## Crystals that contain manganese and their formation energy and maximum atomic spin moment

For 18 crystals that contain manganese, the formation energy and maximum atomic spin moment were calculated with r2SCAN, using VASP 6.6.1. The results are given in the following table. The column for the mean atomic mass was determined by the formula of each compound, not by the calculations.

| crystal | structure | formation energy (eV/atom) | mean atomic mass (u) | max. spin moment of an atom (μB) |
|---|---|---|---|---|
| NaMnH3 | cubic perovskite | -0.15 | 16.19 | 4.073 |
| MnHO2 | Cmcm | -1.66 | 21.99 | 3.848 |
| MnFeO3 | R3c | -1.81 | 31.76 | 4.057 |
| ZrMnO3 | R3c | -3.03 | 38.83 | 4.465 |
| Mn2CdO4 | I4_1/a | -1.89 | 40.90 | 3.748 |
| Mn3WO6 | R-3 | -2.15 | 44.46 | 4.492 |
| ScMnFeBiO6 | R3 | -2.13 | 46.07 | 3.573 |
| LaMnO3 | R-3c | -3.07 | 48.37 | 3.757 |
| MnAlCu2 | Heusler | -0.24 | 52.25 | 3.822 |
| Mn3Fe3SbP2 | P-6 | -0.31 | 57.34 | 3.237 |
| MnNi3 | Cu3Au type | -0.21 | 57.75 | 3.622 |
| MgMn6Ge5Sn | P-6m2 | -0.10 | 64.29 | 2.671 |
| MnFeNiPd | P4mm | -0.19 | 68.97 | 3.898 |
| MnFeSb | P-62m | 0.14 | 77.51 | 3.704 |
| MnCuAgSnSe4 | I-4 | -0.48 | 82.62 | 4.365 |
| La2MnAlSe6 | Fm-3m | -1.31 | 83.36 | 3.829 |
| Mn3Pb | P4mm | 0.13 | 93.00 | 3.948 |
| MnFeBi | P-62m | 0.46 | 106.59 | 3.916 |

Within this set of crystals, the maximum atomic spin moment and the formation energy showed no clear connection. The largest maximum atomic spin moment in the table was found for Mn3WO6 (4.492 μB), the smallest for MgMn6Ge5Sn (2.671 μB). The crystals ScMnFeBiO6 and MnNi3 had nearly the same maximum atomic spin moment (3.573 μB and 3.622 μB) but clearly different values of formation energy (-2.13 eV/atom and -0.21 eV/atom).